Band gap and electron affinity for a set of films that contain arsenic

This table contains calculated values of band gap and electron affinity for 10 films that contain arsenic. All calculations were done in VASP 6.6.1 using HSEsol. The calculations used crystal structures relaxed with PBE.

```
crystal,crystal structure,film,band gap (eV),electron affinity (eV)
Al5SbAs3P(010),Imm2,4.1 Å,2.08,3.5
AlGa2Sb2As(11-20),P3m1,4.3 Å,1.94,3.6
GaIn2SbAs2(11-20),P3m1,4.4 Å,1.90,3.6
Al5As4P(11-20),R3m,8.0 Å,1.84,4.1
GaInAs2(11-20),R3m,8.4 Å,1.52,3.9
Al2AsP(11-20),R3m,9.9 Å,1.50,4.5
Al3As2P(11-20),P3m1,10.0 Å,1.48,4.5
InAs(110),zinc blende,6.6 Å,1.08,4.3
AlIn2As3(11-20),P3m1,6.4 Å,1.05,4.5
In3SbAsP(11-20),P3m1,6.6 Å,1.03,4.3
```

For the 4 crystals that contain antimony, the mean electron affinity is 3.8 eV. The rest have a mean of 4.3 eV. For most crystals in the table, a larger electron affinity corresponds to a smaller band gap. This does not hold for Al2AsP(11-20) and In3SbAsP(11-20): Al2AsP(11-20) has the larger electron affinity of the two, 4.5 eV compared with 4.3 eV, while its band gap of 1.50 eV is larger than the 1.03 eV of In3SbAsP(11-20).